## Calculated volume per atom and net spin moment per atom outside the frozen 4f shells of crystals that contain boron

The volume per atom and net spin moment per atom outside the frozen 4f shells shown below were not measured but calculated, with PBE in VASP, for 7 crystals that contain boron. We should keep in mind that the mean atomic mass is fixed by the formula and is therefore not a calculated result.

```
crystal              volume per atom (Å³)  mean atomic mass (u)  net moment per atom, without frozen 4f (μB)
TmMnB4 (Pbam)                        9.34                    45                                        0.152
Dy2Fe11Co6B3 (R-3m)                 12.25                    60                                        1.430
SmYFe8B2 (P6/mmm)                   13.13                    59                                        1.274
Dy3Ni2Os6B6 (Fmmm)                  13.22                   107                                        0.000
TmVB2 (P6_3/mmc)                    13.63                    60                                        0.000
Er4Mn13B4 (Cmmm)                    14.85                    68                                        1.036
Er4Ni2B5 (Pmm2)                     15.60                    76                                        0.000
```

The mean atomic mass and the volume per atom generally go up together here: where the mean atomic mass is higher, the volume per atom is usually larger too. Not every pair follows the trend, however. Dy3Ni2Os6B6 has a higher mean atomic mass than Er4Mn13B4, with 107 u compared with 68 u, but its volume per atom of 13.22 Å³ is smaller than the 14.85 Å³ of Er4Mn13B4.